**Comparing crystals that contain scandium by mean nearest-neighbour distance, heat capacity at 300 K and Poisson's ratio**

For 11 crystals that contain scandium we calculated the mean nearest-neighbour distance, heat capacity at 300 K and Poisson's ratio with PET-OMAD-S in UPET, and the results are in the table below.

| crystal | structure | mean nearest-neighbour distance (Å) | isobaric heat capacity at 300 K (J/(K·mol of atoms)) | Poisson's ratio |
|---|---|---|---|---|
| Sc3TlC | Pm-3m | 2.44 | 22 | 0.178 |
| ScZn | CsCl type | 2.86 | 24 | 0.267 |
| NaScSe2 | R-3m | 2.77 | 24 | 0.246 |
| Sc2InN3 | P3m1 | 2.10 | 19 | 0.351 |
| ScAl2N3 | I-4m2 | 1.94 | 17 | 0.321 |
| ScAl3 | Cu3Au type | 2.88 | 23 | 0.200 |
| ScBO3 | R-3c | 1.53 | 16 | 0.299 |
| ScAlN2 | P4/mmm | 2.14 | 19 | 0.172 |
| YScP2O8 | I-4m2 | 1.66 | 17 | 0.292 |
| ScAlN2 | P3m1 | 1.94 | 17 | 0.320 |
| ScPdSb | half-Heusler | 2.72 | 24 | 0.310 |

There is a rough trend that the heat capacity at 300 K is higher where the mean nearest-neighbour distance is larger. ScAl3 and NaScSe2 go the other way. Although the mean nearest-neighbour distance of ScAl3 (2.88 Å) is larger than that of NaScSe2 (2.77 Å), the heat capacity at 300 K of ScAl3 (23 J/(K·mol of atoms)) is lower than that of NaScSe2 (24 J/(K·mol of atoms)). Of all crystals in the table, ScAl3 has the largest mean nearest-neighbour distance (2.88 Å) and ScBO3 the smallest mean nearest-neighbour distance (1.53 Å).